The table covers 6 crystals that contain indium. Its columns give the formation energy and mean nearest-neighbour distance. Every value comes from a calculation with PBE in VASP 6.6.1.

| crystal | structure | formation energy (eV/atom) | mean nearest-neighbour distance (Å) |
|---|---|---|---|
| InAg2Sn | P4/mmm | 0.05 | 3.119 |
| In3Ag2Au9Pd | P3m1 | -0.04 | 2.764 |
| Al3GaIn2Sb6 | C2 | -0.14 | 2.722 |
| Al2In4As3P3 | Cm | -0.31 | 2.502 |
| In4As3N | P-43m | -0.03 | 2.424 |
| Al2InN3 | Imm2 | -0.86 | 1.942 |

The mean nearest-neighbour distance ranges from 1.942 Å for Al2InN3 to 3.119 Å for InAg2Sn. Crystals with a larger mean nearest-neighbour distance mostly have a higher formation energy as well. Al3GaIn2Sb6 and In4As3N break the tendency. With 2.722 Å, the mean nearest-neighbour distance of Al3GaIn2Sb6 is larger than the 2.424 Å of In4As3N. Its formation energy, -0.14 eV/atom, is lower than the -0.03 eV/atom of In4As3N.